This table lists 11 crystals that contain sulfur with their density and mean nearest-neighbour distance. All values were calculated with PBEsol in GPAW.

<table>
<tr><th>crystal</th><th>density (g/cm³)</th><th>mean nearest-neighbour distance (Å)</th></tr>
<tr><td>CsRbCu2S4 (Amm2)</td><td>3.0</td><td>2.4917</td></tr>
<tr><td>Cd2Pb2TeSe2S (P4/mmm)</td><td>7.7</td><td>2.8667</td></tr>
<tr><td>ZnCdHg2S4 (P3m1)</td><td>6.2</td><td>2.4538</td></tr>
<tr><td>KHS (Pmc2_1)</td><td>1.3</td><td>1.9518</td></tr>
<tr><td>Ga2Cu2Te3S (C2)</td><td>5.8</td><td>2.3970</td></tr>
<tr><td>Au3PS3 (R3c)</td><td>8.3</td><td>2.2468</td></tr>
<tr><td>Zn2SeS (Cm)</td><td>4.8</td><td>2.3524</td></tr>
<tr><td>In2GeTe2S2 (I-4m2)</td><td>6.0</td><td>2.6587</td></tr>
<tr><td>Ta2SnPbS4 (P-6m2)</td><td>8.1</td><td>2.5550</td></tr>
<tr><td>NaLiS (half-Heusler)</td><td>1.8</td><td>2.6656</td></tr>
<tr><td>Mg2Hg4Se3S3 (P3m1)</td><td>6.2</td><td>2.5473</td></tr>
</table>

Knowing the mean nearest-neighbour distance of a crystal here says little about its density.